## Table of density and volume per atom, crystals that contain tantalum

The table lists 18 crystals that contain tantalum with their density and volume per atom, calculated with PBE in VASP.

| crystal | structure | density (g/cm³) | volume per atom (Å³) |
|---|---|---|---|
| TaAl2N3 | P6/mmm | 7.74 | 9.90 |
| TaRhN2 | P4/mmm | 12.19 | 10.62 |
| TaAlO4 | C2/m | 6.22 | 12.09 |
| ZrTa2N4 | Pm | 9.62 | 12.56 |
| TaH4 | C2/m | 4.67 | 13.16 |
| NaTaO2 | I4/mmm | 6.80 | 14.41 |
| TaBe | Fd-3m | 10.92 | 14.44 |
| TaAl5 | P-62m | 5.29 | 16.51 |
| Ta3As5 | P4/mmm | 11.24 | 16.94 |
| Ta2SiO3 | P6/mmm | 6.90 | 17.57 |
| YTaP2 | P-3m1 | 7.08 | 19.47 |
| TaAs | P4/mmm | 10.36 | 20.51 |
| TaAlCl6 | R-3m | 4.18 | 20.86 |
| La2TaO2 | P6/mmm | 7.51 | 21.71 |
| Lu5Ta3 | P4/mmm | 12.47 | 23.60 |
| TaWI | P4/mmm | 10.55 | 25.80 |
| Ba3Ta | P4/mmm | 6.08 | 40.46 |
| TaBr4F | F-43m | 2.96 | 48.54 |

Of all entries, the density is highest for Lu5Ta3, at 12.47 g/cm³, and lowest for TaBr4F, at 2.96 g/cm³. The volume per atom does not follow the density in any clear way here. Relation used: density = mean atomic mass / volume per atom. For mass in u and volume in Å³, a factor of 1.6605 converts the result to g/cm³. The 4 crystals that contain aluminium have a mean density of 5.86 g/cm³, the others one of 8.53 g/cm³.